**Carbon-doped crystals: calculated change in volume per atom and distance to the site's neighbours**

Calculated values of change in volume per atom and distance to the site's neighbours are reported here for 10 carbon-doped crystals. They were obtained with UPET at the PET-OMat-S level.

```
crystal	crystal structure	defect	change in volume (%)	mean distance to neighbours (Å)
TaNb2N3	Cmcm	C-doped, cell of 24 atoms	0.235	2.22
Sc3InB	Pm-3m	C-doped, cell of 35 atoms	-1.213	2.29
GaAlN2	P3m1	C-doped, −2% biaxial strain in the (0001) plane, cell of 36 atoms	0.432	1.92
MnNiP	P-62m	C-doped, cell of 27 atoms	-1.741	2.36
SiB3	Imma	C-doped, cell of 32 atoms	-0.761	1.78
AlN	rock salt	C-doped, cell of 32 atoms	2.373	2.04
Ga3BAs4	P-43m	C-doped, cell of 32 atoms	-4.058	1.62
PbS	rock salt	C-doped, cell of 32 atoms	-2.651	2.70
Hf3Si3N8	R3	C-doped, cell of 28 atoms	1.083	1.90
ScN	I4/mmm	C-doped, −1% biaxial strain in the (001) plane, cell of 32 atoms	0.371	2.25
```

Within this set, the change in volume per atom shows no systematic dependence on the distance to the site's neighbours. Across the table, the change in volume per atom is largest for C-doped AlN (2.373 %) and smallest for C-doped Ga3BAs4 (−4.058 %).